The table below lists the surface energy and mean nearest-neighbour distance of 19 films with (10-11) faces, calculated with PET-OMat-S in UPET.

```
crystal,crystal structure,film,surface energy (J/m²),mean nearest-neighbour distance (Å)
Pt3Te4(10-11),R-3m,6.9 Å,0.5,2.6230
Ta2NbC3(10-11),P-62m,10.0 Å,2.2,2.0993
LaGa2(10-11),P6/mmm,5.7 Å,0.8,2.8046
Bi(10-11),R-3m,11.3 Å,0.3,3.1102
Rh(10-11),hcp,6.2 Å,2.1,2.6556
TiCo6Ge6(10-11),P6/mmm,11.4 Å,1.5,2.4108
AgAu(10-11),R-3m,5.0 Å,0.8,2.8098
Ni2Cu3(10-11),R-3m,6.4 Å,2.0,2.4404
Ru(10-11),hcp,10.2 Å,2.9,2.6000
SrZn2Sb2(10-11),P-3m1,6.9 Å,0.5,2.7810
CaSi2(10-11),R-3m,9.7 Å,0.9,2.6008
Cu(10-11),hcp,3.9 Å,1.5,2.5011
Al3Ni2(10-11),R-3m,9.5 Å,1.4,2.4083
HfB2(10-11),P6/mmm,19.2 Å,2.7,2.0248
Ag2Au(10-11),CdI2 type,9.6 Å,0.7,2.8989
AlCu4(10-11),R-3m,9.2 Å,1.3,2.4807
NbB2(10-11),P6/mmm,16.6 Å,1.9,1.9899
ThCd2(10-11),P6/mmm,10.6 Å,0.8,3.0597
Mo2N(10-11),R-3m,9.8 Å,2.1,2.0982
```

In general, where the surface energy is higher, the mean nearest-neighbour distance is smaller, with some exceptions. It does not hold for Ru(10-11) and NbB2(10-11). Here the crystal with the higher surface energy, Ru(10-11) (2.9 J/m² against 1.9 J/m²), is also the one whose mean nearest-neighbour distance is larger (2.6000 Å against 1.9899 Å). Looking at the surface energy, Bi(10-11) is at the low end of the table with 0.3 J/m² and Ru(10-11) at the high end with 2.9 J/m².